Using VASP 6.6.1 at the PBEsol level, we calculated the minimum direct gap, volume per atom and density of 15 crystals of space group C2/m. The values are listed below. No calculation was needed for the mean atomic mass, which is obtained from the formula.

| crystal | minimum direct gap (eV) | volume per atom (Å³) | density (g/cm³) | mean atomic mass (u) |
|---|---|---|---|---|
| Ca3V2O8 | 3.552 | 12.842 | 3.482 | 26.93 |
| ZrSiGe2O8 | 2.232 | 9.763 | 5.564 | 32.71 |
| Ga3AlN4 | 1.629 | 9.139 | 6.636 | 36.52 |
| CdSiO3 | 1.711 | 10.764 | 5.816 | 37.70 |
| LiAgF2 | 3.097 | 11.718 | 5.413 | 38.20 |
| LiCu7O4 | 0.917 | 12.527 | 5.697 | 42.98 |
| Zr3SnO8 | 2.513 | 12.634 | 5.699 | 43.36 |
| Zn2Sn3O8 | 1.378 | 12.431 | 6.318 | 47.30 |
| ScTaO4 | 4.075 | 13.633 | 5.885 | 48.32 |
| Cu2Ag2TeO6 | 0.634 | 13.783 | 6.204 | 51.49 |
| Mg5ZnSe6 | 1.283 | 19.926 | 4.589 | 55.06 |
| Li2LaBiS4 | 2.219 | 21.490 | 4.733 | 61.25 |
| ZrAg2PbS4 | 0.219 | 22.068 | 6.042 | 80.30 |
| Ge3PbTe2Se2 | 0.231 | 25.396 | 6.851 | 104.78 |
| Pb5SeS4 | 0.195 | 26.215 | 7.875 | 124.32 |

- There is a general tendency for the mean atomic mass to fall as the minimum direct gap rises: a larger minimum direct gap mostly goes with a lower mean atomic mass.
- ScTaO4 and Ga3AlN4 go against this tendency. The minimum direct gap is larger for ScTaO4 (4.075 eV) than for Ga3AlN4 (1.629 eV), whereas the mean atomic mass of ScTaO4, 48.32 u, is higher than that of Ga3AlN4, 36.52 u.
- ScTaO4 has the largest minimum direct gap in the table, at 4.075 eV, whereas the smallest minimum direct gap belongs to Pb5SeS4, at 0.195 eV.